### Mean nearest-neighbour distance, minimum optical phonon frequency and maximum zone-centre phonon frequency without LO shift of crystals of three elements

The mean nearest-neighbour distance, minimum optical phonon frequency and maximum zone-centre phonon frequency without LO shift given here for 12 crystals of three elements are calculated values, obtained with PET-OMAD-S in UPET. Unlike the other columns, the mean atomic mass is derived directly from the formula rather than calculated.

| crystal | structure | mean nearest-neighbour distance (Å) | mean atomic mass (u) | min. optical phonon at Γ (cm⁻¹) | max. phonon at Γ, no LO shift (cm⁻¹) |
|---|---|---|---|---|---|
| CaCrO4 | I4_1/amd | 1.763 | 26.0 | 56.46 | 924 |
| Li2W3O9 | P-3m1 | 1.954 | 50.7 | −85.63 | 909 |
| NaLiTe | P4/nmm | 2.900 | 52.5 | 68.48 | 354 |
| LiCoSe2 | R-3m | 2.458 | 56.0 | 154.64 | 269 |
| MgInAg2 | Heusler | 2.877 | 88.7 | 80.40 | 203 |
| Ag6AsP | P4/mmm | 2.840 | 94.1 | 33.47 | 163 |
| HfMoAs4 | Cm | 2.597 | 95.7 | 115.18 | 279 |
| AlRu2W | Heusler | 2.627 | 103.2 | 157.52 | 306 |
| Zn3Ga3Pt4 | P2/m | 2.514 | 118.6 | 57.67 | 240 |
| KPbSb | P4/nmm | 3.300 | 122.7 | 51.70 | 107 |
| Pb7SeS6 | C2/m | 2.951 | 123.0 | 35.97 | 209 |
| ZnPbTe2 | P-4m2 | 2.775 | 131.9 | 26.74 | 158 |

A general tendency is observed for the maximum zone-centre phonon frequency without LO shift to fall as the mean nearest-neighbour distance rises. One departure is seen for NaLiTe, whose mean nearest-neighbour distance of 2.900 Å is larger than the 2.514 Å of Zn3Ga3Pt4, while its maximum zone-centre phonon frequency without LO shift of 354 cm⁻¹ is higher than the 240 cm⁻¹ of Zn3Ga3Pt4. In the table, negative phonon frequencies denote imaginary frequencies, which indicate that the structure is not stable in this form.